Crystals of three elements: net spin moment per atom, formation energy and band gap on the k-point mesh

The data set covers 13 crystals of three elements. Their net spin moment per atom, formation energy and band gap on the k-point mesh are computed values, from PBE+U calculations run in VASP 6.6.1. Gaps under 0.1 eV are given as zero.

```
crystal              net moment per atom (μB)  formation energy (eV/atom)  gap on the k-point mesh (eV)
EuOsC2 (Cmcm)                             1.7                        0.12                          0.00
EuCd4Ni (Cmcm)                            1.2                       -0.17                          0.00
CoAg6O4 (P6_3mc)                          0.3                       -0.34                          0.00
Gd3In5Ir6 (Immm)                          1.5                       -0.42                          0.00
EuGa4Pt4 (P6_3/mmc)                       0.8                       -0.65                          0.00
CoAg5F8 (R-3m)                            0.3                       -1.48                          0.00
Na2MnO2 (C2/c)                            0.0                       -1.70                          0.90
Na5VO4 (Pmmn)                             0.2                       -1.81                          0.34
CaGd2Se4 (Pnma)                           0.0                       -2.17                          1.21
NiSnF4 (C2/c)                             0.0                       -2.40                          3.52
KCo2F5 (Imma)                             0.0                       -2.47                          1.91
Mg4V6O13 (C2)                             0.0                       -2.52                          1.08
EuLu2O4 (Pnma)                            1.0                       -3.83                          1.59
```

- Splitting the table, the 3 crystals that contain fluorine average 1.81 eV in band gap on the k-point mesh, and the remainder 0.51 eV.
- On the whole, band gap on the k-point mesh and formation energy move in opposite directions: where the band gap on the k-point mesh is larger, the formation energy tends to be lower.
- The trend does not hold for NiSnF4 and Mg4V6O13. Although NiSnF4 has the larger band gap on the k-point mesh of the two (3.52 eV versus 1.08 eV), its formation energy of -2.40 eV/atom is higher than that of Mg4V6O13 (-2.52 eV/atom).